# Calculated volume per atom and shear modulus of crystals of space group I4_1/amd

The table lists 14 crystals of space group I4_1/amd with their volume per atom and shear modulus. All values come from MACE-MPA-0 calculations run in MACE 0.3.16.

| crystal | volume per atom (Å³) | shear modulus (GPa) |
|---|---|---|
| LiInSe2 | 22.5 | 20.7 |
| ScAlAs2 | 19.8 | 34.7 |
| NaLaO2 | 16.6 | 40.3 |
| SrCrO4 | 16.2 | 15.2 |
| TiV | 14.9 | 16.4 |
| ZnAu2O4 | 14.7 | 24.0 |
| ThGeO4 | 14.6 | 54.5 |
| ThSiO4 | 13.8 | 61.0 |
| WMoSi4 | 13.5 | 188.3 |
| VWSi4 | 13.2 | 152.7 |
| PdO2 | 13.0 | 43.6 |
| CaLi4N2 | 12.8 | 35.5 |
| MnZnO2 | 11.0 | 58.0 |
| TaB2 | 9.1 | 254.7 |

In the table, LiInSe2 has the largest volume per atom. That value is 22.5 Å³. At the other end sits TaB2, with 9.1 Å³. Now compare the volume per atom with the shear modulus. Crystals whose volume per atom is larger mostly have a lower shear modulus. This is a tendency, not a strict rule. Compare ThSiO4 with CaLi4N2. The volume per atom is 13.8 Å³ for ThSiO4 and 12.8 Å³ for CaLi4N2. The shear modulus is 61.0 GPa for ThSiO4 and 35.5 GPa for CaLi4N2. So here the trend breaks, since the shear modulus of ThSiO4 is higher. The volume per atom of VWSi4 is 13.2 Å³. That of PdO2 is 13.0 Å³, nearly the same. But their shear modulus values, 152.7 GPa and 43.6 GPa, are clearly apart.